### Computed formation energy and volume per atom for a set of crystals that contain oxygen

The following table holds the formation energy and volume per atom of 8 crystals that contain oxygen. The values come from calculations in MACE 0.3.16 with MACE-MPA-0.

```json
[
  {"crystal": "Hf3TiO8", "structure": "Cmmm", "formation energy (eV/atom)": -3.46, "volume per atom (Å³)": 10.52},
  {"crystal": "SrTi2PbO6", "structure": "P4mm", "formation energy (eV/atom)": -2.88, "volume per atom (Å³)": 12.74},
  {"crystal": "BaCaRuO4", "structure": "I4mm", "formation energy (eV/atom)": -2.13, "volume per atom (Å³)": 14.36},
  {"crystal": "TiSiN2O", "structure": "P2_1", "formation energy (eV/atom)": -1.73, "volume per atom (Å³)": 14.45},
  {"crystal": "Zn2GeSnO6", "structure": "Ima2", "formation energy (eV/atom)": -1.60, "volume per atom (Å³)": 16.50},
  {"crystal": "SrPbBi4O8", "structure": "Amm2", "formation energy (eV/atom)": -1.53, "volume per atom (Å³)": 17.47},
  {"crystal": "BaCu2O2", "structure": "I4_1/amd", "formation energy (eV/atom)": -1.43, "volume per atom (Å³)": 16.88},
  {"crystal": "Na7AgO4", "structure": "R-3m", "formation energy (eV/atom)": -0.99, "volume per atom (Å³)": 20.90}
]
```

- Na7AgO4 shows the highest formation energy in the table, -0.99 eV/atom. The lowest formation energy, -3.46 eV/atom, belongs to Hf3TiO8.
- The volume per atom and the formation energy tend to rise together: where the volume per atom is larger, the formation energy is mostly higher as well.
- The tendency does not hold for SrPbBi4O8 compared with BaCu2O2. Although the volume per atom of SrPbBi4O8 is larger, at 17.47 Å³ against 16.88 Å³, its formation energy of -1.53 eV/atom is lower than the -1.43 eV/atom of BaCu2O2.
- The mean formation energy is -2.69 eV/atom among the 3 crystals that contain titanium and -1.54 eV/atom among the others.